# Computed values of formation energy and band gap for crystals of space group Cm

I used VASP with r2SCAN to calculate the formation energy and band gap of 9 crystals of space group Cm. The table collects the results.

```
crystal      formation energy (eV/atom)  band gap (eV)
YScB4N6                         -1.3283            2.5
CaMgMn3O8                       -2.4474            1.9
Li4Nb4SO7                       -2.4474            1.6
Ga4In2AsP5                      -0.4372            1.3
Ag2HgSiSe3O                     -0.5416            0.4
Ga6As3P2N                       -0.3655            0.0
Si4SnC                           0.4619            0.0
CoNi2PdSi8                      -0.3329            0.0
Pt3IrSi4                        -0.7419            0.0
```

Where the formation energy is higher, the band gap tends to be smaller. I note Ga4In2AsP5 and Pt3IrSi4 as one departure from the rule. The formation energy of Ga4In2AsP5 (-0.4372 eV/atom) is higher than that of Pt3IrSi4 (-0.7419 eV/atom), and still its band gap, 1.3 eV, is larger than 0.0 eV.